## Computed elastic constant C44, estimated Vickers hardness and longitudinal speed of sound of selected crystals that contain tin

The elastic constant C44, estimated Vickers hardness and longitudinal speed of sound of 7 crystals that contain tin were calculated with MACE-MPA-0, using MACE 0.3.16, and are collected in the table.

| crystal | C44 (GPa) | estimated Vickers hardness (GPa) | longitudinal speed of sound (km/s) |
|---|---|---|---|
| Ge5Sn7 (P3m1) | 11.8 | 2 | 3.42 |
| Si4Ge7Sn3 (R3m) | 24.7 | 4 | 4.64 |
| Si11Sn (P3m1) | 35.6 | 6 | 7.09 |
| Sn3N4 (I-43d) | 65.5 | 6 | 5.10 |
| Si6GeSnC6 (R3m) | 68.7 | 12 | 8.04 |
| Ge5SnN8 (R-3m) | 117.5 | 19 | 7.48 |
| Si7SnC8 (F-43m) | 189.4 | 21 | 10.00 |

For the majority of entries, a higher elastic constant C44 is accompanied by a higher estimated Vickers hardness. Among the entries, the highest estimated Vickers hardness belongs to Si7SnC8, at 21 GPa, and the lowest to Ge5Sn7, at 2 GPa.